**Notes on maximum shift of a host atom and outward shift of the neighbours of point defects in crystals that contain gallium**

This table holds the maximum shift of a host atom and outward shift of the neighbours of 8 point defects in crystals that contain gallium, calculated with SevenNet-0 in SevenNet.

| crystal | crystal structure | defect | max. shift of a host atom (Å) | mean outward shift of neighbours (Å) |
|---|---|---|---|---|
| Al2Ga3N5 | Cm | Al-on-Ga antisite (site 3 of 3), cell of 30 atoms | 0.1 | -0.06 |
| ScAl2GaO6 | R3 | Al-on-Ga antisite, cell of 40 atoms | 0.1 | -0.06 |
| AlGa4Sb3As2 | R3m | Al-on-Sb antisite (site 3 of 3), cell of 30 atoms | 0.1 | -0.07 |
| Ti6Ga2C | P4/mmm | Ti vacancy (12-fold site), cell of 35 atoms | 0.2 | -0.03 |
| Al3GaP4 | Cm | Al vacancy (site 1 of 3), cell of 31 atoms | 0.3 | -0.26 |
| GaBP2 | R3m | P vacancy (next to 3 B and 1 Ga), +1% biaxial strain in the (0001) plane, cell of 27 atoms | 0.5 | 0.33 |
| Al3GaO6 | Cm | Al vacancy (site 1 of 3), cell of 29 atoms | 0.5 | 0.27 |
| GaSe | – | Ga vacancy, sheet, cell of 63 atoms | 1.3 | -0.35 |

Among the entries, 5 crystals contain aluminium. Their mean maximum shift of a host atom is 0.2 Å, while the others average 0.7 Å. The outward shift of the neighbours and the maximum shift of a host atom do not appear to be related in any clear way here.